The table below summarises the distance to the site's neighbours, maximum gap near the Fermi level and change in volume per atom of 11 sulfur-doped crystals that contain selenium. All values were obtained from PBEsol calculations performed in GPAW 26.7.0.

| crystal | crystal structure | defect | mean distance to neighbours (Å) | max. gap near the Fermi level (eV) | change in volume (%) |
|---|---|---|---|---|---|
| K3BaSe2Cl | P4/mmm | S-doped, cell of 28 atoms | 3.0830 | 1.3 | −0.201 |
| Na6ZnSe4 | P6_3mc | S-doped, cell of 44 atoms | 2.3505 | 1.7 | −0.647 |
| Ge2SnTe2Se | P3m1 | S-doped, cell of 24 atoms | 2.8717 | 0.3 | −0.760 |
| Na3AsSe3 | P2_13 | S-doped, cell of 28 atoms | 2.2707 | 2.0 | −0.816 |
| ZnCd3Se4 | P-43m | S-doped, cell of 32 atoms | 2.4868 | 0.6 | −0.843 |
| MgSc2Se4 | I4_1/amd | S-doped, cell of 28 atoms | 2.5543 | 1.0 | −0.894 |
| NaInSe2 | R-3m | S-doped, cell of 28 atoms | 2.8104 | 1.1 | −0.917 |
| ZnSe2 | Pa-3 | S-doped, cell of 24 atoms | 2.4781 | 0.7 | −0.971 |
| BaGa4Se7 | Pc | S-doped, cell of 24 atoms | 2.3700 | 1.5 | −1.141 |
| GeSnTeSe | R3m | S-doped, cell of 28 atoms | 2.5212 | 0.3 | −1.603 |
| SrLi4Se2I2 | P4/mmm | S-doped, cell of 36 atoms | 3.0339 | 2.5 | −1.777 |

The maximum gap near the Fermi level and the distance to the site's neighbours do not appear to be related in any systematic way here.